Computed density and mean nearest-neighbour distance for a set of crystals that contain nickel

Each row of the table is one of 9 crystals that contain nickel, with its density and mean nearest-neighbour distance as obtained from vdW-DF-cx calculations in SIESTA 5.4.2.

```
crystal     structure  density (g/cm³)  mean nearest-neighbour distance (Å)
NbNiS4          P-6m2            4.426                                2.366
Ni2Cu3         P4/mmm            9.323                                2.482
In3Ni            C2/m            8.013                                2.762
Rb2Ni3S4         Fmmm            4.176                                2.458
NiSi           P4/mmm            6.370                                2.449
NiIrMo6          Pm-3           11.607                                2.505
HfNi2     cubic Laves           12.220                                2.562
Ni2W3          P4/mmm           16.239                                2.633
Ni3AuSn4         Pmma            9.501                                2.593
```

The mean nearest-neighbour distance mostly follows the density, so that a higher density tends to come with a larger mean nearest-neighbour distance. One exception is NiIrMo6 compared with In3Ni: its density is higher, 11.607 g/cm³ against 8.013 g/cm³, but its mean nearest-neighbour distance of 2.505 Å is smaller than the 2.762 Å of In3Ni. Looking at the mean nearest-neighbour distance column, In3Ni comes out on top with 2.762 Å and NbNiS4 at the bottom with 2.366 Å.